Listed below are 8 crystals of space group P3m1 that contain lead together with their formation energy and mean nearest-neighbour distance. These quantities were computed with PBEsol, and the calculations were run in VASP.

| crystal | formation energy (eV/atom) | mean nearest-neighbour distance (Å) |
|---|---|---|
| SnPb3C4 | 1.285 | 2.238 |
| TiPb2C3 | 1.282 | 2.023 |
| Si3SnPbC3 | 0.415 | 2.032 |
| Si6GePb2C7 | 0.400 | 1.978 |
| SiGePb | 0.323 | 2.516 |
| Hg2Pb2SeS3 | -0.236 | 2.663 |
| Cd2Pb2SeS3 | -0.443 | 2.646 |
| Zn2Pb2SeS3 | -0.494 | 2.516 |

- Crystals with a higher formation energy generally have a smaller mean nearest-neighbour distance, although the relation is not strict.
- SnPb3C4 and Si6GePb2C7 do not follow the tendency. The formation energy is 1.285 eV/atom for SnPb3C4 and 0.400 eV/atom for Si6GePb2C7, so higher for SnPb3C4, while the mean nearest-neighbour distance of SnPb3C4 (2.238 Å) is larger than that of Si6GePb2C7 (1.978 Å).
- For the crystals Zn2Pb2SeS3 -0.494 eV/atom, Cd2Pb2SeS3 -0.443 eV/atom, Hg2Pb2SeS3 -0.236 eV/atom, related by substitution of one element down a group of the periodic table, each step brings an increase in the formation energy.

Computations of this nature leave open whether every one of these crystals can be produced, and a number of them remain theoretical.